For this comparison I took 15 crystals of space group P6/mmm and calculated their c-axis product of resistivity and mean free path, elastic constant C44 and elastic constant C33 with PBEsol, using VASP 6.6.1.

\begin{tabular}{lrrr}
\hline
crystal & c-axis product of resistivity and mean free path (×10⁻¹⁶ Ω m²) & C44 (GPa) & C33 (GPa) \\
\hline
NaCu2 & 20.50 & 23.79 & 12.66 \\
YGa2 & 17.23 & 62.94 & 96.03 \\
MgCu2 & 7.27 & 30.70 & 124.28 \\
SrGa2Au3 & 9.83 & 34.11 & 165.44 \\
SrCu5 & 7.16 & 44.55 & 174.36 \\
YCu5 & 6.31 & 50.91 & 216.28 \\
In2Ni3Sn & 7.22 & 50.70 & 220.27 \\
In2Ni3Ag & 7.12 & 40.91 & 221.58 \\
CaPd5 & 6.37 & 58.87 & 268.27 \\
SrGa2Pt3 & 7.19 & 60.66 & 278.52 \\
NbGa2 & 8.86 & 91.31 & 288.44 \\
NbAl2 & 9.88 & 89.84 & 290.52 \\
SrGa2Ir3 & 6.88 & 82.34 & 299.15 \\
YC2 & 7.96 & 195.46 & 379.29 \\
CaPt5 & 8.54 & 79.13 & 404.88 \\
\hline
\end{tabular}

The elastic constants C33 range from 12.66 GPa for NaCu2 up to 404.88 GPa for CaPt5. Crystals with a higher elastic constant C33 mostly turn out to have a higher elastic constant C44 as well.

The tendency does not hold for In2Ni3Ag compared with YGa2. Although the elastic constant C33 of In2Ni3Ag is higher (221.58 GPa against 96.03 GPa), its elastic constant C44, 40.91 GPa, is lower than the 62.94 GPa of YGa2. The 4 crystals that contain copper average 131.90 GPa in elastic constant C33. The remaining ones average 264.76 GPa.